Electron affinity, minimum direct gap and ionisation energy across sheets that contain selenium, calculated values

The electron affinity, minimum direct gap and ionisation energy of 9 sheets that contain selenium are tabulated below. I obtained them from calculations with HSE06@PBE, carried out in GPAW 26.7.0. The geometries come from an earlier relaxation with PBEsol.

| crystal | electron affinity (eV) | minimum direct gap (eV) | ionisation energy (eV) |
|---|---|---|---|
| Ga3Tl3Se4S2 | 4.331 | 1.973 | 6.305 |
| ZrHf2Se6 | 4.608 | 1.444 | 5.865 |
| Al8Te2Se5S | 3.565 | 2.471 | 6.036 |
| W3MoSe8 | 3.199 | 2.067 | 5.271 |
| Bi3SbSe6 | 4.800 | 1.546 | 6.027 |
| WMoTeSe3 | 3.239 | 1.889 | 5.118 |
| Bi2Sb2Te2SeS3 | 4.537 | 1.343 | 6.136 |
| ZrPtSe4 | 4.615 | 1.317 | 5.303 |
| Na2SnH6Se6 | 3.188 | 2.909 | 6.060 |

The ionisation energy ranges from 5.118 eV for WMoTeSe3 to 6.305 eV for Ga3Tl3Se4S2. I see no clear relation between ionisation energy and minimum direct gap in this table.